The table below lists the density of states near the Fermi level and work function of 6 films with (100) faces that contain tellurium, calculated with r2SCAN+SOC in the unnamed plane-wave code. Structural relaxation was carried out separately, with r2SCAN, prior to these calculations.

```
crystal        crystal structure    film  DOS within 0.2 eV of the Fermi level (states/eV per atom)  work function (eV)
Cu2SiTe3(100)               Imm2   6.3 Å                                                        0.7               5.181
Cu2SnTe3(100)               Imm2   8.6 Å                                                        0.5               5.090
La2SbTe3(100)             P4/nmm  11.1 Å                                                        0.5               4.679
In3SbTe2(100)               Immm   6.5 Å                                                        0.5               4.373
ThSbTe(100)               P4/nmm  10.9 Å                                                        0.4               4.048
La4InTe3(100)             I4/mmm  16.0 Å                                                        0.4               3.054
```

The density of states near the Fermi level and the work function tend to rise together: where the density of states near the Fermi level is higher, the work function is usually larger too. At one end of the work function range stands Cu2SiTe3(100) with 5.181 eV. At the other end stands La4InTe3(100) with 3.054 eV.